Given: the maximum atomic spin moment, maximum shift of a host atom and density of states near the Fermi level of 10 point defects in crystals that contain iron, as calculated with PBEsol in VASP 6.6.1.

```
crystal      crystal structure                                                                                              defect  max. spin moment of an atom (μB)  max. shift of a host atom (Å)  DOS within 0.4 eV of the Fermi level (states/eV per atom)
FeNi3               Cu3Au type                                                                 Ni-on-Fe antisite, cell of 32 atoms                             2.849                            0.0                                                        1.0
Fe2Ni3Pt3                P-4m2  Ni-on-Fe antisite (next to 4 Ni and 8 Pt), −2% biaxial strain in the (001) plane, cell of 32 atoms                             2.997                            0.0                                                        1.0
Fe3Co2Ni                P4/mmm                                                                 Fe-on-Ni antisite, cell of 24 atoms                             2.707                            0.0                                                        1.0
ZrFe2              cubic Laves                                                                        Fe vacancy, cell of 23 atoms                             1.682                            0.0                                                        1.0
FeNi                   WC type                                                                        Fe vacancy, cell of 35 atoms                             2.539                            0.0                                                        1.1
Fe3CoB4                   Amm2                                                          Fe vacancy (site 1 of 2), cell of 23 atoms                             1.008                            0.1                                                        0.7
Al3FeCo2Ni2               I4mm                                                                        Ni vacancy, cell of 31 atoms                             2.741                            0.1                                                        0.6
Fe3Sn                 P6_3/mmc                                                                 Fe-on-Sn antisite, cell of 24 atoms                             2.734                            0.1                                                        0.9
Na2ZnFeAs2               P-4m2                                                                 Fe-on-As antisite, cell of 24 atoms                             2.655                            0.1                                                        0.6
Li2FeNiO4                I-4m2                                                                        Ni vacancy, cell of 31 atoms                             2.780                            0.1                                                        0.4
```

Of these, the Fe vacancy in FeNi has the highest density of states near the Fermi level (1.1 states/eV per atom) and the Ni vacancy in Li2FeNiO4 the lowest density of states near the Fermi level (0.4 states/eV per atom). Where the density of states near the Fermi level is higher, the maximum shift of a host atom tends to be smaller.